Mean nearest-neighbour distance, density, band gap and effective electron mass of crystals of space group P3m1 that contain oxygen

For 9 crystals of space group P3m1 that contain oxygen, the mean nearest-neighbour distance, density, band gap and effective electron mass were calculated with PBE using the unnamed plane-wave code, and the results are given below.

| crystal | mean nearest-neighbour distance (Å) | density (g/cm³) | band gap (eV) | electron mass (mₑ) |
|---|---|---|---|---|
| CsScWMoO8 | 1.94 | 3.84 | 3.8 | 1.3 |
| MgZn5O6 | 2.00 | 5.03 | 1.0 | 0.2 |
| Mg3CdO4 | 2.01 | 3.89 | 1.3 | 0.3 |
| MgZnCd2O4 | 2.05 | 5.42 | 0.4 | 0.1 |
| MgCd2O3 | 2.10 | 5.39 | 0.3 | 0.1 |
| La2Y2Al2O9 | 2.15 | 5.44 | 1.8 | 0.7 |
| LaY2AlO6 | 2.20 | 5.47 | 3.0 | 0.6 |
| La2Y2Sc2O9 | 2.25 | 5.50 | 2.8 | 1.6 |
| LaY2ScO6 | 2.27 | 5.49 | 3.5 | 1.4 |

The mean nearest-neighbour distance and the density largely increase together: the higher the density, the larger the mean nearest-neighbour distance in most cases. One deviation is found for MgZn5O6 and Mg3CdO4. The density is 5.03 g/cm³ for MgZn5O6 and 3.89 g/cm³ for Mg3CdO4, while the mean nearest-neighbour distance is 2.00 Å and 2.01 Å, so the mean nearest-neighbour distance of MgZn5O6 is smaller despite its higher density.

Densities from PBE are usually slightly too low, because the volumes obtained with it are usually slightly larger than measured. Calculations of this kind do not show whether all of these crystals can be made. Some of them exist only on paper.